Calculations with SevenNet-l3i5+D3(BJ), carried out in SevenNet 0.13.0, provide the energy above the bulk and mean nearest-neighbour distance of the 7 sheets that contain zinc listed in the table below.

| crystal | form | energy above the bulk (J/m²) | mean nearest-neighbour distance (Å) |
|---|---|---|---|
| ZnI2O6 | 2 layers | 0.9 | 1.865 |
| ZnCd3Se4 | 5 layers | 0.5 | 2.628 |
| Zn2PI | 4 layers | 0.4 | 2.416 |
| ZnSn5O6 | 2 layers | 0.4 | 2.153 |
| ZnSn3O4 | 2 layers | 0.4 | 2.118 |
| ZnSnSe2 | 2 layers | 0.4 | 2.555 |
| Zn2PBr | 4 layers | 0.3 | 2.378 |

No clear connection between the energy above the bulk and the mean nearest-neighbour distance can be discerned in these data. The largest mean nearest-neighbour distance in the table belongs to ZnCd3Se4, at 2.628 Å, while the smallest is that of ZnI2O6, at 1.865 Å.